**Maximum zone-centre phonon frequency without LO shift, minimum optical phonon frequency, density of states near the Fermi level and density of crystals of space group R-3m**

We used SIESTA with PBE to calculate the maximum zone-centre phonon frequency without LO shift, minimum optical phonon frequency, density of states near the Fermi level and density of 8 crystals of space group R-3m, and the table summarizes what came out.

| crystal | max. phonon at Γ, no LO shift (cm⁻¹) | min. optical phonon at Γ (cm⁻¹) | DOS within 0.2 eV of the Fermi level (states/eV per atom) | density (g/cm³) |
|---|---|---|---|---|
| CaSi2 | 415 | 165 | 0.23 | 2.4 |
| RbKCu2O3 | 703 | −143 | 0.52 | 2.9 |
| Ca4Li2CdAg | 263 | 56 | 0.91 | 2.9 |
| Mg2SbBr | 237 | −35 | 0.09 | 3.8 |
| Cd2SbBr | 116 | 26 | 0.28 | 6.3 |
| Cu2SbBr | 169 | 29 | 0.33 | 6.9 |
| NiCuRu2 | 245 | 80 | 1.33 | 10.5 |
| RhMo | 182 | 108 | 0.94 | 11.1 |

RhMo stands out with the highest density, 11.1 g/cm³, whereas the lowest value, 2.4 g/cm³, is found for CaSi2. On the whole, crystals with a higher maximum zone-centre phonon frequency without LO shift tend to have a lower density, although the trend is not without exceptions. NiCuRu2 and Cd2SbBr run against this tendency. Although the maximum zone-centre phonon frequency without LO shift of NiCuRu2 is higher, 245 cm⁻¹ as against 116 cm⁻¹, its density (10.5 g/cm³) is higher than that of Cd2SbBr (6.3 g/cm³).

With PBE, calculated volumes are usually a little larger than measured, so the densities come out slightly low. The table lists phonon frequencies, where a negative value marks an imaginary mode. Such a mode shows that the structure as given is not stable.